**Crystals of three elements: volume per atom and density**

We have now calculated the volume per atom and density for 16 crystals of three elements, using PET-MAD-S 1.6 in UPET 0.3.1, and the results are collected in the table. The mean atomic mass is given by the formula of each crystal and is not an output of the calculations.

| crystal | structure | mean atomic mass (u) | volume per atom (Å³) | density (g/cm³) |
|---|---|---|---|---|
| InNi2Sb | Pmn2_1 | 88.5 | 16.14 | 9.1 |
| LiTl2Bi | Heusler | 156.2 | 28.93 | 9.0 |
| GaIn3N4 | C2/m | 58.8 | 11.83 | 8.3 |
| Al3Cu2Ir | Fmm2 | 66.7 | 13.70 | 8.1 |
| LaAg3Si2 | P6/mmm | 86.4 | 19.71 | 7.3 |
| PbSeS | Ima2 | 106.1 | 25.68 | 6.9 |
| ZnHg2S3 | Imm2 | 93.8 | 23.70 | 6.6 |
| SnPbAs2 | P-6m2 | 118.9 | 30.28 | 6.5 |
| SiGe3O8 | R-3 | 31.2 | 8.29 | 6.2 |
| V2Si3Ge | Amm2 | 43.1 | 12.84 | 5.6 |
| ZrTeO | P-4m2 | 78.3 | 24.50 | 5.3 |
| LiZnAs | half-Heusler | 49.1 | 17.14 | 4.8 |
| BaLiP | P-6m2 | 58.4 | 25.40 | 3.8 |
| Al8Ge3C3 | Cm | 33.6 | 16.10 | 3.5 |
| LiTiS2 | P-3m1 | 29.7 | 15.83 | 3.1 |
| SrBrCl | Cmmm | 67.7 | 36.30 | 3.1 |

At the top end of the volume per atom column is SrBrCl (36.30 Å³), and at the bottom end is SiGe3O8 (8.29 Å³). Where the volume per atom is larger, the mean atomic mass is usually higher too. The trend does not hold for BaLiP compared with InNi2Sb. With 25.40 Å³ against 16.14 Å³, BaLiP has the larger volume per atom, but its mean atomic mass of 58.4 u is lower than that of InNi2Sb, which is 88.5 u. A further exception is Al8Ge3C3 compared with GaIn3N4. Although the volume per atom of Al8Ge3C3 is larger (16.10 Å³ versus 11.83 Å³), its mean atomic mass is lower (33.6 u versus 58.8 u).